The table below lists the distance to the site's neighbours, density of states near the Fermi level and change in volume per atom of 12 point defects in crystals that contain tin, which I calculated with PBEsol in the unnamed code.

\begin{tabular}{lrrrrr}
\hline
crystal & crystal structure & defect & mean distance to neighbours (Å) & DOS within 0.4 eV of the Fermi level (states/eV per atom) & change in volume (\%) \\
\hline
Si7Sn & P3m1 & Ga-doped, cell of 32 atoms & 2.3900 & 0.09 & 0.31 \\
Si7Ge2SnC6 & Pm & 7.14\% Fe & 1.9226 & 0.17 & -1.05 \\
Pt2Sn3 & P6\_3/mmc & 16.7\% Al & 2.9469 & 0.30 & -3.88 \\
IrSn2 & fluorite & 12.5\% Ge & 2.6422 & 0.44 & -2.40 \\
CuAg2Sn & Pmn2\_1 & In-doped, cell of 32 atoms & 2.8676 & 0.27 & -0.29 \\
CuSn & NiAs type & Ni-doped, cell of 32 atoms & 2.5923 & 0.30 & -0.77 \\
Au5Sn & R32 & Ti-doped, cell of 24 atoms & 2.8956 & 0.41 & -0.21 \\
AuSn & NiAs type & 6.25\% Y & 2.9334 & 0.36 & 0.54 \\
Si2Ge7Sn & R3m & As-doped, cell of 30 atoms & 2.5159 & 0.16 & 0.59 \\
Zr2Hf3Sn & Pmm2 & 12.5\% Pb & 3.1525 & 0.94 & 0.28 \\
Cu3Sn & P6\_3/mmc & Bi-doped, cell of 24 atoms & 2.8206 & 0.26 & 2.11 \\
Ti5Sn3 & P6\_3/mcm & Bi-doped, cell of 32 atoms & 2.9380 & 0.95 & 0.54 \\
\hline
\end{tabular}

Crystals with a larger distance to the site's neighbours mostly had a higher density of states near the Fermi level as well. Pt2Sn3 with 16.7% Al and IrSn2 with 12.5% Ge did not fit this. The distance to the site's neighbours of Pt2Sn3 with 16.7% Al was larger (2.9469 Å against 2.6422 Å), but its density of states near the Fermi level was lower, 0.30 states/eV per atom against 0.44 states/eV per atom. With almost equal distance to the site's neighbours, 2.9334 Å for AuSn with 6.25% Y and 2.9380 Å for Bi-doped Ti5Sn3, the two still differed clearly in density of states near the Fermi level, 0.36 states/eV per atom against 0.95 states/eV per atom.